The following table holds 7 point defects in crystals that contain silicon. For each of them the maximum gap near the Fermi level and maximum atomic spin moment were calculated with LDA, and the program used was SIESTA. Before these calculations, the structures were relaxed with a different method, PBEsol.

| crystal | crystal structure | defect | max. gap near the Fermi level (eV) | max. spin moment of an atom (μB) |
|---|---|---|---|---|
| Si2GeO6 | C2 | Si vacancy, cell of 35 atoms | 2.635 | 1.00 |
| Si3N4 | I-43d | Si vacancy, cell of 27 atoms | 3.301 | 0.60 |
| HfSi5N8 | I-4 | N interstitial, cell of 29 atoms | 1.887 | 0.34 |
| SnSiO4 | P-42_1m | Si vacancy, cell of 23 atoms | 1.963 | 0.58 |
| SiO2 | I4_1/amd | Ag-doped, cell of 30 atoms | 4.035 | 0.36 |
| ZrSiO4 | I4_1/a | 12.5% N | 2.731 | 0.71 |
| TiSiO4 | C2 | 12.5% N | 2.480 | 0.67 |

The maximum atomic spin moment and the maximum gap near the Fermi level do not appear to be related in any clear way here. Of all the crystals in the table, Ag-doped SiO2 has the largest maximum gap near the Fermi level, 4.035 eV, and the N interstitial in HfSi5N8 the smallest, 1.887 eV.